The electronic permittivity and effective hole mass of 11 crystals that contain gallium were obtained from PBEsol calculations run in VASP, and the results are tabulated here.

```
crystal,structure,electronic relative permittivity,hole mass (mₑ)
Al2GaAs2P,P3m1,10.29,0.20
Al2Ga2AsP3,Amm2,9.91,0.23
AlGa2P3,Imm2,9.82,0.25
AlGa2BN4,Amm2,5.51,0.47
AlGaH6,Imma,4.82,0.51
GaBiSeO6,P312,5.66,0.58
ScGa2In3N6,C2/m,9.73,0.60
YScGaN3,P3m1,9.82,0.61
AlGa2B3N6,Cm,5.26,0.63
Ba2TaGaO6,P4/mmm,5.19,1.39
Sc2AlGaO6,R3,4.41,1.57
```

The effective hole mass ranged from 0.20 mₑ for Al2GaAs2P to 1.57 mₑ for Sc2AlGaO6. Crystals with a larger effective hole mass mostly had a lower electronic permittivity. One counterexample was YScGaN3, whose effective hole mass of 0.61 mₑ was larger than that of AlGa2BN4, at 0.47 mₑ. Its electronic permittivity, 9.82, was nevertheless higher than the 5.51 found for AlGa2BN4. A mean effective hole mass of 1.18 mₑ was found for the 3 crystals that contain oxygen, compared with 0.44 mₑ for the remaining ones. Some of these crystals exist only on paper, and calculations of this kind could not show whether all of them can be made.